Computed density and Fermi velocity for a set of crystals of three elements

For 6 crystals of three elements, the density and Fermi velocity listed here were calculated with r2SCAN, using VASP 6.6.1. As for the mean atomic mass, it follows from the formula and involves no calculation.

| crystal | structure | mean atomic mass (u) | density (g/cm³) | mean Fermi velocity (×10⁵ m/s) |
|---|---|---|---|---|
| Ga2SbN | P-4m2 | 69 | 6.0 | 6.19 |
| MoSiN2 | P4/mmm | 38 | 6.4 | 5.95 |
| Li2InPb | Heusler | 84 | 6.8 | 12.43 |
| TiTaSi2 | P-6m2 | 71 | 7.7 | 7.03 |
| NiAg2Sn | Heusler | 98 | 9.7 | 6.85 |
| Ta2CuRu | P4mm | 132 | 14.2 | 4.24 |

A higher mean atomic mass is, for the most part, accompanied by a higher density. Against this tendency, Ga2SbN has a higher mean atomic mass than MoSiN2 (69 u against 38 u) but a lower density (6.0 g/cm³ against 6.4 g/cm³). Compared with MoSiN2, Ga2SbN has the heavier atoms, yet its volume per atom of 18.898 Å³, against 9.901 Å³, is enough to make it the less dense of the two. Of the crystals listed, Ta2CuRu has the highest density, 14.2 g/cm³, and Ga2SbN the lowest, 6.0 g/cm³.